Calculated values of lattice parameter a, estimated Vickers hardness and elastic constant C12 for crystals with the zinc-blende structure

Listed below are the lattice parameter a, estimated Vickers hardness and elastic constant C12 of 7 crystals with the zinc-blende structure, as calculated with PBEsol in the unnamed plane-wave code.

| crystal | a (Å) | estimated Vickers hardness (GPa) | C12 (GPa) |
|---|---|---|---|
| InP | 5.88 | 5 | 53 |
| GaAs | 5.66 | 7 | 49 |
| GaN | 4.50 | 16 | 147 |
| SiC | 4.36 | 28 | 138 |
| InN | 4.99 | 8 | 117 |
| AlN | 4.38 | 18 | 157 |
| GaP | 5.44 | 8 | 60 |

Across the table, a larger lattice parameter a mostly coincides with a lower estimated Vickers hardness.